## Computed transverse speed of sound and mean nearest-neighbour distance of crystals of two elements

Below are transverse speed of sound and mean nearest-neighbour distance of 10 crystals of two elements, calculated with revTPSS using VASP 6.6.1.

```
crystal    structure  transverse speed of sound (km/s)  mean nearest-neighbour distance (Å)
Si3Ge          P-4m2                              4.35                                 2.37
CuI      zinc blende                              1.54                                 2.59
PbSe       rock salt                              1.86                                 3.07
Ge3As4         P-43m                              2.38                                 2.48
ScSb       rock salt                              2.65                                 2.92
ZrN        rock salt                              4.61                                 2.29
RbF        rock salt                              1.90                                 2.85
ScN        rock salt                              6.23                                 2.26
PbS        rock salt                              2.02                                 2.97
InAs       rock salt                              1.98                                 2.83
```

Transverse speed of sound ranges from 1.54 km/s for CuI up to 6.23 km/s for ScN. As a rule, the entries with a higher transverse speed of sound are those with a smaller mean nearest-neighbour distance. Compare PbS with CuI. PbS has the higher transverse speed of sound, 2.02 km/s against 1.54 km/s, and still its mean nearest-neighbour distance of 2.97 Å is larger than the 2.59 Å of CuI.